### Crystals that contain aluminium and their calculated elastic constant C12, Debye temperature and elastic constant C44

Calculations with MACE-MPA-0 in MACE have given us the elastic constant C12, Debye temperature and elastic constant C44 of 12 crystals that contain aluminium, which are set out in the table below.

```
crystal      structure  C12 (GPa)  elastic Debye temperature (K)  C44 (GPa)
Al3In       Cu3Au type         43                         234.54         14
AlInS3            R-3c         91                         304.29         24
AlInS3             R3c         69                         347.32         25
SrZrAl4Pd4        P4mm         65                         239.15         25
MgAl4PbO8        F-43m        132                         468.52         55
Ti2AlGaO6           R3        175                         585.75         64
MgAlInO4           R3m        119                         552.99         73
Sc2AlGaN4          I-4        116                         502.75         77
TiAlAg            I4mm         70                         386.46         86
Zr5Al2C3          R-3m         93                         550.02        101
AlFeNiRu         F-43m        173                         431.60        115
AlInIr6         P4/mmm        222                         326.16        134
```

Looking across the table, the elastic constant C12 and the elastic constant C44 mostly move together, so that a higher elastic constant C12 usually comes with a higher elastic constant C44. The comparison between MgAl4PbO8 and TiAlAg runs the other way. Although the elastic constant C12 of MgAl4PbO8 is higher, at 132 GPa against 70 GPa, its elastic constant C44 is lower, at 55 GPa against 86 GPa.

The highest elastic constant C12 in the table belongs to AlInIr6 (222 GPa), and the lowest to Al3In (43 GPa). The elastic constant C44 of Ti2AlGaO6 and of AlFeNiRu differs clearly (64 GPa and 115 GPa) even though their elastic constant C12 is nearly identical (175 GPa and 173 GPa).